Boron-doped crystals: distance to the site's neighbours and density of states near the Fermi level

For 9 boron-doped crystals I computed the distance to the site's neighbours and density of states near the Fermi level using PBEsol as implemented in VASP. The values are collected below.

\begin{tabular}{lrrrr}
\hline
crystal & crystal structure & defect & mean distance to neighbours (Å) & DOS within 0.4 eV of the Fermi level (states/eV per atom) \\
\hline
Si4PbC5 & P3m1 & B-doped, cell of 30 atoms & 1.96 & 0.108 \\
Si2GeC & P3m1 & B-doped, cell of 32 atoms & 2.04 & 0.150 \\
CdCO & I2\_12\_12\_1 & B-doped, cell of 24 atoms & 1.41 & 0.174 \\
ZrHfAl4C5 & R3m & B-doped, cell of 33 atoms & 2.08 & 0.213 \\
HfTa2C3 & P-3m1 & B-doped, cell of 24 atoms & 2.28 & 0.274 \\
Ti2CN & R-3m & B-doped, cell of 28 atoms & 2.16 & 0.284 \\
Al4Ag3 & I4/mmm & B-doped, cell of 35 atoms & 2.96 & 0.331 \\
Nb2SnC & P6\_3/mmc & B-doped, cell of 32 atoms & 2.23 & 0.494 \\
Ti2Mo2CN & I-4m2 & B-doped, cell of 30 atoms & 2.14 & 0.656 \\
\hline
\end{tabular}

B-doped Al4Ag3 has the largest distance to the site's neighbours in the table, 2.96 Å, and B-doped CdCO the smallest, 1.41 Å. Where the distance to the site's neighbours is larger, the density of states near the Fermi level tends to be higher too, with some exceptions.

Compare B-doped HfTa2C3 with B-doped Ti2Mo2CN: the first has the larger distance to the site's neighbours (2.28 Å against 2.14 Å) and still the lower density of states near the Fermi level (0.274 states/eV per atom against 0.656 states/eV per atom). B-doped Ti2CN and B-doped Ti2Mo2CN are almost equal in distance to the site's neighbours, at 2.16 Å and 2.14 Å. Their densities of states near the Fermi level, 0.284 states/eV per atom and 0.656 states/eV per atom, are not.